For 10 point defects in crystals that contain aluminium, the table gives the outward shift of the neighbours and maximum gap near the Fermi level, all calculated in VASP at the PBE level.

| crystal | crystal structure | defect | mean outward shift of neighbours (Å) | max. gap near the Fermi level (eV) |
|---|---|---|---|---|
| Al3Ga3P5N | Cm | P-on-Ga antisite (next to 2 N and 2 P), cell of 36 atoms | 0.162 | 0.612 |
| Al2GaIn3N6 | P3m1 | N vacancy (next to 4 Al), cell of 35 atoms | 0.108 | 0.614 |
| AlGa3P4 | Pmm2 | P-on-Ga antisite (site 2 of 2), cell of 32 atoms | 0.048 | 0.692 |
| Sc4AlIn2N7 | R3m | In-on-Sc antisite (site 2 of 4), cell of 42 atoms | 0.061 | 1.185 |
| AlAgS2 | I-42d | S vacancy, cell of 31 atoms | -0.127 | 1.627 |
| Al2GaInO6 | Cm | O vacancy (next to 2 Al and 1 Ga), cell of 29 atoms | -0.016 | 2.022 |
| ScAl2Ga3N6 | P31m | N vacancy (next to 1 Al and 3 Ga), cell of 35 atoms | -0.042 | 2.113 |
| GaAl3N4 | Cm | N vacancy (site 6 of 8), cell of 31 atoms | -0.040 | 2.456 |
| AlBN2 | – | B-on-Al antisite, sheet, cell of 32 atoms | -0.244 | 3.333 |
| Al3GaO6 | R-3 | O vacancy, cell of 39 atoms | -0.088 | 3.688 |

The maximum gap near the Fermi level ranges from 0.612 eV for the P-on-Ga antisite in Al3Ga3P5N up to 3.688 eV for the O vacancy in Al3GaO6. On the whole, a larger maximum gap near the Fermi level goes along with a smaller outward shift of the neighbours in this table. Compare the N vacancy in GaAl3N4 with the S vacancy in AlAgS2. Although the maximum gap near the Fermi level of the N vacancy in GaAl3N4 is larger (2.456 eV against 1.627 eV), its outward shift of the neighbours is larger, at -0.040 Å against -0.127 Å.